### Point defects in crystals that contain oxygen: maximum gap near the Fermi level and change in volume per atom

Using the unnamed code with HSE06, maximum gap near the Fermi level and change in volume per atom were computed for 11 point defects in crystals that contain oxygen, and these values make up the table below.

| crystal | crystal structure | defect | max. gap near the Fermi level (eV) | change in volume (%) |
|---|---|---|---|---|
| Sr2SnO4 | Cmce | S-doped, cell of 28 atoms | 3.589 | 5.805 |
| Ca2PtO4 | Pbam | S-doped, cell of 28 atoms | 2.546 | 4.550 |
| BaSrCa2Sb2O | I4mm | S-doped, cell of 35 atoms | 1.250 | 2.964 |
| MgAl2O4 | Cmcm | 2.5% S | 6.208 | 2.786 |
| HfSiO4 | I4_1/amd | Pd-doped, cell of 48 atoms | 3.637 | 1.884 |
| InGaZnO4 | R3m | As-doped, cell of 28 atoms | 2.307 | 1.133 |
| NbAlO4 | C2/m | 16.7% Ga | 5.214 | 1.024 |
| AuPO4 | C2/c | Sn-doped, cell of 36 atoms | 2.348 | 0.127 |
| MgBi2O6 | P4_2/mnm | Hf-doped, cell of 36 atoms | 1.372 | −0.016 |
| Sc6TeO12 | R-3 | Ga-doped, cell of 38 atoms | 5.400 | −0.605 |
| Ag2O3 | Fdd2 | 25% In | 1.735 | −2.058 |

Of all entries, MgAl2O4 with 2.5% S shows the largest maximum gap near the Fermi level (6.208 eV), while S-doped BaSrCa2Sb2O shows the smallest (1.250 eV). If the crystals are sorted by maximum gap near the Fermi level, the change in volume per atom column does not follow in any clear way. Both S-doped Sr2SnO4 and Pd-doped HfSiO4 have close values of maximum gap near the Fermi level (3.589 eV and 3.637 eV), yet S-doped Sr2SnO4 has a change in volume per atom of 5.805 % and Pd-doped HfSiO4 one of 1.884 %.